**Results for films with (110) faces: density of states near the Fermi level and work function**

For 6 films with (110) faces, the density of states near the Fermi level and work function were calculated in CP2K 2026.2 with rev-vdW-DF2, and the table collects the results. The geometries used here came from an earlier relaxation with PBE.

| crystal | crystal structure | film | DOS within 0.2 eV of the Fermi level (states/eV per atom) | work function (eV) |
|---|---|---|---|---|
| MoB4(110) | Immm | 10.2 Å | 0.248 | 5.3 |
| MgAlAg2(110) | Heusler | 4.6 Å | 0.292 | 4.3 |
| Al2CuIr(110) | Cmme | 10.8 Å | 0.313 | 5.0 |
| TiWSi4(110) | F222 | 8.2 Å | 0.523 | 4.5 |
| WSiGe(110) | I4mm | 9.2 Å | 0.612 | 4.7 |
| TiTa(110) | CsCl type | 9.3 Å | 1.675 | 4.7 |

The work function and the density of states near the Fermi level did not appear to be related in any clear way here. Of all entries, the density of states near the Fermi level was highest for TiTa(110) (1.675 states/eV per atom) and lowest for MoB4(110) (0.248 states/eV per atom).